This page collects calculated values of minimum direct gap and mean nearest-neighbour distance for 16 crystals that contain germanium. All calculations were carried out in Quantum ESPRESSO with rev-vdW-DF2.

```
crystal	minimum direct gap (eV)	mean nearest-neighbour distance (Å)
GeSb2Te4 (R3m)	0.252	2.9836
Ge2Bi2Te5 (R3m)	0.351	2.9818
GeSb2Te3S (R3m)	0.342	2.8997
Ge2SbAsSe5 (P3m1)	0.217	2.7675
GeSnCl4 (C2/m)	2.523	2.7300
GeSnSeS (Pmn2_1)	1.084	2.6136
Ge2Sn3Se5S5 (P3m1)	0.377	2.5969
ZnGeCl6 (C2)	2.223	2.3460
GeF2 (rutile)	3.079	2.2172
ZnGeO2 (P4/nmm)	2.111	2.0235
GeSnO2 (Cmc2_1)	2.135	1.9737
GeF2 (Pnma)	4.461	1.9021
GeSiO3 (R-3)	3.726	1.8285
GeH2 (P4_32_12)	1.518	1.6682
GeH4 (P2_12_12_1)	5.570	1.5335
GeH4 (C2/c)	1.669	1.3120
```

The largest mean nearest-neighbour distance in the table belongs to GeSb2Te4 (2.9836 Å), and the smallest to GeH4 (C2/c) (1.3120 Å). In general, the minimum direct gap falls as the mean nearest-neighbour distance rises, though not in every case. GeSnCl4 and GeH2 run counter to this tendency. GeSnCl4 has the larger mean nearest-neighbour distance of the two, 2.7300 Å against 1.6682 Å, but a larger minimum direct gap, 2.523 eV against 1.518 eV. Although their mean nearest-neighbour distances are almost equal, at 2.7675 Å and 2.7300 Å, Ge2SbAsSe5 and GeSnCl4 differ markedly in minimum direct gap: 0.217 eV against 2.523 eV.